## Computed maximum shift of a host atom and outward shift of the neighbours of point defects in crystals that contain selenium

For 10 point defects in crystals that contain selenium, the table gives the maximum shift of a host atom and outward shift of the neighbours, as calculated with PET-MAD-S 1.6+D3(BJ) in UPET.

| crystal | crystal structure | defect | max. shift of a host atom (Å) | mean outward shift of neighbours (Å) |
|---|---|---|---|---|
| MoSeS | P-6m2 | S vacancy, cell of 23 atoms | 0.1 | 0.06 |
| BiSb3Te4Se2 | Pm | Bi-on-Sb antisite (site 1 of 3), cell of 30 atoms | 0.1 | 0.05 |
| WMo3Se4S4 | Cm | Se vacancy (site 4 of 4), cell of 23 atoms | 0.1 | 0.04 |
| Sn3SeS5 | P3m1 | Se-on-Sn antisite (site 2 of 3), cell of 36 atoms | 0.0 | -0.01 |
| Ga2In2Se3S | P3m1 | S-on-Se antisite (site 1 of 3), −0.5% biaxial strain in the (0001) plane, cell of 32 atoms | 0.0 | -0.02 |
| WMoSe4 | P-6m2 | Se vacancy (next to 3 W), cell of 23 atoms | 0.1 | -0.07 |
| GaCuSeS | I2_12_12_1 | S-on-Se antisite, cell of 32 atoms | 0.2 | -0.11 |
| ZnCdSeS | P3m1 | Cd vacancy, cell of 35 atoms | 0.2 | -0.21 |
| Sb6Te4Se4S | Cm | Se vacancy (3-fold site), cell of 29 atoms | 0.6 | -0.22 |
| InSe | R3m | Se vacancy (site 2 of 2), cell of 27 atoms | 0.4 | -0.37 |

Outward shift of the neighbours and maximum shift of a host atom mostly run opposite: a larger outward shift of the neighbours usually means a smaller maximum shift of a host atom. Counterexample: the S vacancy in MoSeS and the Se-on-Sn antisite in Sn3SeS5. Outward shift of the neighbours: 0.06 Å and -0.01 Å. Maximum shift of a host atom: 0.1 Å and 0.0 Å. So the S vacancy in MoSeS has the larger outward shift of the neighbours and yet the larger maximum shift of a host atom. Range of the outward shift of the neighbours: from -0.37 Å for the Se vacancy in InSe to 0.06 Å for the S vacancy in MoSeS. For the 3 crystals that contain molybdenum, the outward shift of the neighbours averages 0.01 Å. For the remaining crystals it averages -0.13 Å.